Progress table: Poisson's ratio, transverse speed of sound, Young's modulus and lattice parameter a of crystals of space group Pmmm that contain rhodium

In this round I calculated Poisson's ratio, transverse speed of sound, Young's modulus and lattice parameter a for 6 crystals of space group Pmmm that contain rhodium using MACE with MACE-MPA-0, and I list the values here.

\begin{tabular}{lrrrr}
\hline
crystal & Poisson's ratio & transverse speed of sound (km/s) & Young's modulus (GPa) & a (Å) \\
\hline
Al6CoRh3Ru2 & 0.24 & 4.0 & 309.1 & 3.00 \\
CrFeRh2 & 0.27 & 3.1 & 245.5 & 2.71 \\
NbCoAgRh & 0.32 & 2.8 & 210.8 & 3.57 \\
AlCo2Rh & 0.31 & 3.0 & 202.1 & 2.68 \\
AlFePdRh & 0.39 & 2.3 & 124.5 & 3.02 \\
Al6Cu5Rh & 0.37 & 2.5 & 100.8 & 3.09 \\
\hline
\end{tabular}

I see a general tendency for a higher Young's modulus to go with a lower Poisson's ratio. The trend fails for NbCoAgRh and AlCo2Rh. NbCoAgRh leads in Young's modulus, 210.8 GPa to 202.1 GPa, and yet its Poisson's ratio of 0.32 is higher than the 0.31 of AlCo2Rh. For the 3 entries that contain cobalt, I get a mean Young's modulus of 240.7 GPa. The other crystals give a mean of 156.9 GPa. The Young's modulus ranges from 100.8 GPa for Al6Cu5Rh to 309.1 GPa for Al6CoRh3Ru2.